Crystals that contain nitrogen: band gaps

Values of band gaps for 13 crystals that contain nitrogen. They were calculated in GPAW with RPBE. The calculations use structures relaxed beforehand with PBEsol. The column for mean atomic mass is not computed. It is taken from the chemical formula.

```
crystal       structure  mean atomic mass (u)  band gap (eV)
HfSi5N8             I-4                 30.78            3.5
Mg4Hf2SiGeN8         P1                 41.69            2.8
AlInBN3            P2_1                 32.44            2.4
Si3C3N8             P-6                 16.60            2.4
Ge3N4            P6_3/m                 39.13            2.2
YAlInN3            P2_1                 45.45            2.1
SiGe4SnN8          C2/m                 39.24            1.5
Si2GeSn3N8           Pm                 42.64            1.3
Sr2TiN2F2        I4/mmm                 41.30            0.4
AlBAsN           Pmc2_1                 31.68            0.2
Ta4Nb2N3             Cm                105.74            0.0
ScInCo6N2        P4/mmm                 54.14            0.0
TiMo2N3           P-6m2                 46.96            0.0
```

Mean atomic mass and band gap tend to move in opposite directions. Where the mean atomic mass is higher, the band gap is mostly smaller. An example that breaks the trend is Mg4Hf2SiGeN8, whose mean atomic mass of 41.69 u is higher than the 31.68 u of AlBAsN, but whose band gap of 2.8 eV is larger than the 0.2 eV of AlBAsN. The mean atomic mass is almost equal for Mg4Hf2SiGeN8 (41.69 u) and Sr2TiN2F2 (41.30 u). The band gap is not: 2.8 eV against 0.4 eV. Mean band gap: 2.3 eV for the 5 crystals that contain silicon, 0.9 eV for the rest. Whether each crystal can be made is not shown by calculations like these. Some may exist only on paper.